**Films with (100) faces compared by density of states near the Fermi level and surface energy**

Below are 10 films with (100) faces with their density of states near the Fermi level and surface energy, all computed with PBE using VASP 6.6.1.

| crystal | crystal structure | film | DOS within 0.2 eV of the Fermi level (states/eV per atom) | surface energy (J/m²) |
|---|---|---|---|---|
| NaMnP(100) | P4/nmm | 7.5 Å | 0.65 | 1.0 |
| NiPdSiGe(100) | Pmn2_1 | 10.0 Å | 0.40 | 1.2 |
| HfSi(100) | Pnma | 10.3 Å | 0.52 | 2.4 |
| NbReSi4(100) | C2/m | 11.9 Å | 0.48 | 1.9 |
| Zr2Ti2NbN5(100) | C2/m | 4.5 Å | 0.57 | 2.4 |
| Zr2Ti3N5(100) | C2/m | 9.0 Å | 0.52 | 2.6 |
| TiAl3(100) | I4/mmm | 3.9 Å | 0.94 | 1.7 |
| ZnAl2Ni(100) | P2_1/m | 12.4 Å | 0.37 | 1.1 |
| WMoSi4(100) | C2/m | 8.1 Å | 0.54 | 2.3 |
| Ti3Nb(100) | I4/mmm | 4.0 Å | 1.46 | 1.6 |

No consistent trend links density of states near the Fermi level and surface energy in these data. Ti3Nb(100) has the highest density of states near the Fermi level in the table (1.46 states/eV per atom), and ZnAl2Ni(100) has the lowest density of states near the Fermi level (0.37 states/eV per atom). The 4 crystals that contain titanium have a mean density of states near the Fermi level of 0.87 states/eV per atom, the others one of 0.49 states/eV per atom.